**The band gaps of some crystals that contain oxygen**

Below are 17 crystals that contain oxygen. Their band gaps come from calculations with HSE06 in VASP. The crystal structures were relaxed with PBE before these calculations. The mean atomic mass is not a calculated result. It follows from the formula.

```json
[
  {"crystal": "TiO2", "structure": "Pa-3", "band gap (eV)": 2.79, "mean atomic mass (u)": 26.6},
  {"crystal": "NbAlO4", "structure": "Cmmm", "band gap (eV)": 2.87, "mean atomic mass (u)": 30.6},
  {"crystal": "ScGaO3", "structure": "Cm", "band gap (eV)": 4.47, "mean atomic mass (u)": 32.5},
  {"crystal": "Sc4SeS2O3", "structure": "C2", "band gap (eV)": 2.10, "mean atomic mass (u)": 37.1},
  {"crystal": "AgPO3", "structure": "Fd-3m", "band gap (eV)": 2.05, "mean atomic mass (u)": 37.4},
  {"crystal": "AlGa2InO6", "structure": "R3", "band gap (eV)": 4.09, "mean atomic mass (u)": 37.7},
  {"crystal": "Ge3SnO8", "structure": "Pmmm", "band gap (eV)": 2.49, "mean atomic mass (u)": 38.7},
  {"crystal": "ZrFeO3", "structure": "R3c", "band gap (eV)": 3.26, "mean atomic mass (u)": 39.0},
  {"crystal": "HfTi2SnO8", "structure": "P3m1", "band gap (eV)": 5.37, "mean atomic mass (u)": 43.4},
  {"crystal": "TiTaGaO6", "structure": "P4_2nm", "band gap (eV)": 3.38, "mean atomic mass (u)": 43.8},
  {"crystal": "Sr2TaAlO6", "structure": "Fm-3m", "band gap (eV)": 5.08, "mean atomic mass (u)": 47.9},
  {"crystal": "BiVO4", "structure": "I4_1/a", "band gap (eV)": 3.25, "mean atomic mass (u)": 54.0},
  {"crystal": "YTaO4", "structure": "P2/c", "band gap (eV)": 5.64, "mean atomic mass (u)": 55.6},
  {"crystal": "Ba3ZrHf2O9", "structure": "Cmmm", "band gap (eV)": 4.86, "mean atomic mass (u)": 66.9},
  {"crystal": "PbZrO3", "structure": "cubic perovskite", "band gap (eV)": 3.48, "mean atomic mass (u)": 69.3},
  {"crystal": "LaAgSO", "structure": "P4/nmm", "band gap (eV)": 2.39, "mean atomic mass (u)": 73.7},
  {"crystal": "Cd2TeO", "structure": "P3m1", "band gap (eV)": 0.00, "mean atomic mass (u)": 92.1}
]
```

For these crystals, the mean atomic mass does not follow the band gap in any clear way. We split the table into two groups. The 3 crystals that contain tantalum have a mean band gap of 4.70 eV. The others average 3.10 eV.